Values of density of states near the Fermi level, maximum atomic spin moment and work function for films with (100) faces

Listed here are 16 films with (100) faces together with their density of states near the Fermi level, maximum atomic spin moment and work function. All values were obtained from PBEsol calculations carried out in VASP.

```
crystal           crystal structure                     film  DOS within 0.2 eV of the Fermi level (states/eV per atom)  max. spin moment of an atom (μB)  work function (eV)
Hf3TiTa2Si4(100)                  –  14 Å, Ti at the surface                                                       0.74                              0.10               4.184
Ti2V2CN(100)                   C2/m                   10.2 Å                                                       0.74                              0.86               3.566
NbVSe4(100)                    Cmmm                   13.0 Å                                                       0.74                              0.87               4.871
ThFe2Si2(100)                I4/mmm                    6.0 Å                                                       1.11                              0.98               4.174
CoCu2(100)                     C2/m                   18.4 Å                                                       0.99                              1.55               5.043
Fe2TeSe(100)                   Pmmn                    5.8 Å                                                       1.00                              1.59               4.648
Co6Pd(100)                     C2/m                   11.7 Å                                                       1.18                              1.97               4.438
La2Co2Se2O3(100)             I4/mmm                    4.0 Å                                                       0.68                              2.08               4.393
CsFe2SiAs(100)                 I4mm                    3.7 Å                                                       1.05                              2.20               4.045
Mn2AlB2(100)                   Cmmm                    8.6 Å                                                       0.64                              2.55               4.596
MgMnGe(100)                  P4/nmm                    7.7 Å                                                       0.66                              2.79               4.271
CaMn2Ge2(100)                I4/mmm                    3.9 Å                                                       0.74                              3.01               3.969
Cr2SbAs(100)                 Pmn2_1                    5.5 Å                                                       0.60                              3.18               4.515
SrFe2O3(100)                   Cmmm                    5.8 Å                                                       0.63                              3.37               3.207
NaMnSb(100)                  P4/nmm                   10.8 Å                                                       0.67                              3.53               3.485
MnGaNi2(100)                 I4/mmm                    3.7 Å                                                       0.58                              3.83               4.382
```

The largest maximum atomic spin moment belongs to MnGaNi2(100) (3.83 μB), the smallest to Hf3TiTa2Si4(100) (0.10 μB). There is a general tendency for the maximum atomic spin moment to be smaller when the density of states near the Fermi level is higher.

Against this tendency, the maximum atomic spin moment of Co6Pd(100) is larger than that of Hf3TiTa2Si4(100), 1.97 μB as opposed to 0.10 μB, even though Co6Pd(100) has the higher density of states near the Fermi level of the two (1.18 states/eV per atom as opposed to 0.74 states/eV per atom). Averaged over the 5 crystals that contain manganese, the maximum atomic spin moment is 3.14 μB. The remaining crystals give a mean of 1.70 μB.